Table of mean nearest-neighbour distance and formation energy for crystals of the Cu3Au type

For 10 crystals of the Cu3Au type, the table gives the mean nearest-neighbour distance and formation energy as calculated with PBEsol in Quantum ESPRESSO 7.5.

```
crystal  mean nearest-neighbour distance (Å)  formation energy (eV/atom)
NiCu3                                   2.50                       0.013
TaCo3                                   2.54                      -0.246
Ni3Pt                                   2.55                      -0.064
TiRh3                                   2.69                      -0.647
TaRh3                                   2.72                      -0.629
AgRh3                                   2.72                       0.297
TaIr3                                   2.74                      -0.687
NbMo3                                   2.84                       0.440
Pt3Pb                                   2.87                      -0.085
SrCa3                                   3.94                       0.013
```

Of all the crystals listed, SrCa3 has the largest mean nearest-neighbour distance (3.94 Å) and NiCu3 the smallest (2.50 Å). No clear connection between formation energy and mean nearest-neighbour distance appears among the crystals listed. For TaCo3 2.54 Å, TaRh3 2.72 Å, TaIr3 2.74 Å, where a single element moves down its group, the mean nearest-neighbour distance rises every time.